Crystals that contain niobium: formation energy and maximum atomic spin moment

In this exercise we look at 9 crystals that contain niobium. For each one, the formation energy and maximum atomic spin moment were calculated with PBE, using SIESTA 5.4.2.

| crystal | structure | formation energy (eV/atom) | max. spin moment of an atom (μB) |
|---|---|---|---|
| TiNbO4 | P-42_1m | -2.822 | 0.301 |
| TiNbCo4 | F-43m | -0.230 | 0.432 |
| HfNbRu2O8 | C2/m | -2.015 | 0.609 |
| TaNb2Co8Mo | P3m1 | -0.119 | 1.080 |
| NbV2MoO8 | Pmmm | -2.325 | 1.581 |
| NbV2WO8 | Pmmm | -2.329 | 1.769 |
| TaNbVMoO8 | Cmm2 | -2.372 | 1.834 |
| Nb3Mn3Al2 | R3m | -0.142 | 2.100 |
| Ti6NbCrC4 | P-6m2 | -0.584 | 2.692 |

Of all the crystals listed, Ti6NbCrC4 has the largest maximum atomic spin moment, 2.692 μB, while TiNbO4 has the smallest, 0.301 μB. There is no obvious tendency linking maximum atomic spin moment and formation energy among these crystals.